This table collects calculated band gaps for 13 crystals that contain oxygen. The method throughout is PBE, and the program is CP2K. The crystal structures were relaxed beforehand with r2SCAN, a different method from the one used for the values here. The mean atomic mass listed here follows from the formula alone and is not an output of the calculations. Calculated band gaps at the PBE level are usually below the measured ones. Not all crystals in this list are known to be makeable, and calculations like these cannot settle that. Some exist only on paper.

| crystal | structure | band gap (eV) | mean atomic mass (u) |
|---|---|---|---|
| La2ScFeO6 | R-3 | 0.670 | 47.46 |
| TiGeO4 | P6_3mc | 4.318 | 30.75 |
| LaMnSbO | P4/nmm | 0.440 | 82.90 |
| MgZn2O3 | Cm | 1.442 | 33.84 |
| PbTiO3 | Imma | 1.455 | 60.61 |
| Ga4TeSeO4 | Cmmm | 0.000 | 54.95 |
| ZrSi3O8 | P3 | 5.097 | 25.29 |
| Ba3HfSn2O9 | P4/mmm | 1.501 | 64.79 |
| Ba2ZrTiO6 | P4mm | 2.339 | 50.97 |
| GeO2 | Fd-3m | 2.895 | 34.88 |
| Ta3VO10 | Pm | 1.403 | 53.84 |
| LaHfNO2 | Pmma | 1.227 | 72.68 |
| Ba3SrTi2O8 | Amm2 | 1.880 | 51.67 |

The band gap and the mean atomic mass tend to run in opposite directions here. Where the band gap is larger, the mean atomic mass is mostly lower. Compare Ba3HfSn2O9 with La2ScFeO6: the band gap of Ba3HfSn2O9 is larger (1.501 eV against 0.670 eV), while its mean atomic mass is higher (64.79 u against 47.46 u). This runs against the tendency. The same departure from the tendency also appears for Ba2ZrTiO6 and MgZn2O3: the band gap of Ba2ZrTiO6 is larger (2.339 eV versus 1.442 eV), but its mean atomic mass is higher, at 50.97 u compared with 33.84 u. Of the crystals listed, 3 contain lanthanum. Their mean band gap is 0.779 eV, while that of the others is 2.233 eV.